## Table of density of states near the Fermi level and work function for films with (110) faces

Calculated with r2SCAN+rVV10 in the unnamed code: density of states near the Fermi level and work function for 6 films with (110) faces. The input structures are PBEsol relaxed structures.

```
crystal,crystal structure,film,DOS within 0.2 eV of the Fermi level (states/eV per atom),work function (eV)
MnCo2Si(110),Heusler,7.9 Å,0.47,4.704
CoNiRuGe6(110),Imm2,13.1 Å,0.47,4.844
FeNi(110),P4/mmm,8.7 Å,0.73,4.710
FeNi2(110),I4/mmm,8.7 Å,0.73,4.778
NiPd(110),P4/mmm,11.3 Å,1.16,4.973
Pt(110),fcc,9.7 Å,1.62,5.293
```

Density of states near the Fermi level tends to be higher where work function is larger. One exception: the work function of CoNiRuGe6(110) is larger than that of FeNi(110), 4.844 eV against 4.710 eV, yet its density of states near the Fermi level, 0.47 states/eV per atom, is lower than 0.73 states/eV per atom.